We calculated the densities of states near the Fermi level of 17 crystals of three elements with PBEsol as implemented in GPAW, and the values are collected in the table. Before the properties were calculated, each structure had been relaxed at the PBE level. The mean atomic mass was not calculated but followed directly from the formula of each crystal.

| crystal | mean atomic mass (u) | DOS within 0.2 eV of the Fermi level (states/eV per atom) |
|---|---|---|
| Ga2Cd3Pt3 (Pm) | 132.7 | 0.414 |
| Cd3BiP (Cmme) | 115.4 | 0.366 |
| ZrHfMn (Imma) | 108.2 | 0.947 |
| NbReSi (P-62m) | 102.4 | 0.701 |
| NiAg2Sn (Heusler) | 98.3 | 0.550 |
| Ta3MoSi4 (Pm) | 93.9 | 0.558 |
| Zr2InNi2 (P4/mbm) | 82.9 | 0.656 |
| Ni3Cu3Sn2 (Amm2) | 75.5 | 0.548 |
| TaCrN2 (Imm2) | 65.2 | 0.579 |
| Zr3MoSi4 (Pm) | 60.2 | 0.579 |
| Al3Cu3Rh2 (P-6m2) | 59.7 | 0.438 |
| Zn4P2S (P4/mmm) | 50.8 | 0.299 |
| Al4CuRh (P4/mmm) | 45.7 | 0.480 |
| TiNbSi4 (Amm2) | 42.2 | 0.441 |
| CoNi2Si6 (I4/mmm) | 38.3 | 0.163 |
| Fe3CoB4 (Pm) | 33.7 | 0.702 |
| MnAl3O6 (R3) | 23.2 | 0.438 |

Of the crystals in the table, ZrHfMn had the highest density of states near the Fermi level (0.947 states/eV per atom) and CoNi2Si6 the lowest density of states near the Fermi level (0.163 states/eV per atom). A comparison of the mean atomic mass with the density of states near the Fermi level revealed no systematic connection for these crystals. A mean density of states near the Fermi level of 0.727 states/eV per atom was found for the 3 crystals that contain zirconium, against 0.477 states/eV per atom for the others.